Values of maximum shift of a host atom and defect formation energy for 15 point defects in crystals that contain sulfur are given below. They were computed with MACE using MACE-MPA-0+D3(BJ).

| crystal | crystal structure | defect | max. shift of a host atom (Å) | defect formation energy (eV) |
|---|---|---|---|---|
| CuBiSCl2 | Cmcm | Bi interstitial, cell of 31 atoms | 1.5 | 2.14 |
| WMo3S8 | Pmm2 | W interstitial, cell of 25 atoms | 1.0 | 1.37 |
| Cd3Se2S | Cm | Cd vacancy (site 6 of 6), cell of 35 atoms | 0.3 | 2.26 |
| MgSc2S4 | spinel | Mg-on-S antisite, cell of 28 atoms | 1.9 | 4.20 |
| Cd3SeS2 | P3m1 | Se vacancy, cell of 23 atoms | 0.6 | 2.66 |
| GaInS2 | P-6m2 | In vacancy, cell of 31 atoms | 1.3 | 2.75 |
| WMoSe2S2 | P3m1 | S-on-Mo antisite, cell of 24 atoms | 0.2 | 4.89 |
| AlGaCu2S4 | I-4 | Al vacancy, cell of 31 atoms | 0.1 | 3.89 |
| Hf5Se9S | P3m1 | O interstitial, cell of 46 atoms | 2.1 | -2.07 |
| TiS2 | – | S vacancy, sheet, cell of 47 atoms | 0.4 | -0.39 |
| W2SeS3 | P-6m2 | W vacancy (site 3 of 3), cell of 35 atoms | 0.1 | 4.33 |
| In2SeS | P-3m1 | In interstitial, cell of 33 atoms | 0.2 | 0.23 |
| Mo4SeS7 | Cm | Se-on-S antisite (site 2 of 7), cell of 24 atoms | 0.0 | 0.47 |
| Al3Ga5Se4S4 | P3m1 | Al-on-Ga antisite (site 2 of 5), cell of 48 atoms | 0.0 | -0.20 |
| HfS2 | CdI2 type | Hf interstitial, −3% biaxial strain in the (0001) plane, cell of 28 atoms | 0.2 | -2.10 |

In this table, maximum shift of a host atom does not follow defect formation energy in any clear way. Defect formation energy: maximum 4.89 eV for the S-on-Mo antisite in WMoSe2S2, minimum -2.10 eV for the Hf interstitial in HfS2. The O interstitial in Hf5Se9S and the Hf interstitial in HfS2 have nearly the same defect formation energy (-2.07 eV and -2.10 eV) but clearly different maximum shift of a host atom (2.1 Å and 0.2 Å).